**Crystals of space group P3m1: volume per atom and net spin moment per atom**

For 6 crystals of space group P3m1, the volume per atom and net spin moment per atom were calculated with WC. The calculations were run in SIESTA, and the results are collected in the table below. The mean atomic mass is determined by the formula and does not depend on the calculations.

```
crystal      volume per atom (Å³)  mean atomic mass (u)  net moment per atom (μB)
CoCu5Ag2                     12.8                  74.1                      0.20
In2Co2NiAu                   14.6                 100.5                      0.30
Mn2Zn2Te3Se                  22.2                  87.8                      1.20
Mg2Mn2Te3Se                  23.9                  77.5                      1.24
Mn2Cd2Te3Se                  24.5                  99.6                      1.21
MnHgSeS                      25.5                  91.6                      1.25
```

Crystals with a larger volume per atom tend to have a larger net spin moment per atom as well. The tendency does not hold for Mn2Cd2Te3Se and Mg2Mn2Te3Se. Of the two, Mn2Cd2Te3Se has the larger volume per atom, at 24.5 Å³ compared with 23.9 Å³. Its net spin moment per atom, however, is smaller: 1.21 μB compared with 1.24 μB. Among the 3 entries that contain tellurium, the mean net spin moment per atom is 1.22 μB. Among the other entries, it is 0.58 μB. The net spin moment per atom ranges from 0.20 μB for CoCu5Ag2 to 1.25 μB for MnHgSeS.